Lattice parameter c, volume per atom and lattice parameter b in crystals of space group Cmme that contain silicon

The lattice parameter c, volume per atom and lattice parameter b of 7 crystals of space group Cmme that contain silicon were calculated with PET-OMAD-S, using UPET, and are collected in the table.

| crystal | c (Å) | volume per atom (Å³) | b (Å) |
|---|---|---|---|
| HfMoSi4 | 9.3131 | 14.6 | 8.1006 |
| TiWSi4 | 9.1016 | 13.6 | 7.9060 |
| TaWSi4 | 9.1470 | 13.9 | 7.9613 |
| WMoSi4 | 9.0440 | 13.3 | 7.8219 |
| ZrMoSi4 | 9.3907 | 14.7 | 8.1008 |
| NbWSi4 | 9.1547 | 13.9 | 7.9565 |
| NbMoSi4 | 9.1352 | 13.8 | 7.9596 |

Crystals with a larger volume per atom tend to have a larger lattice parameter c.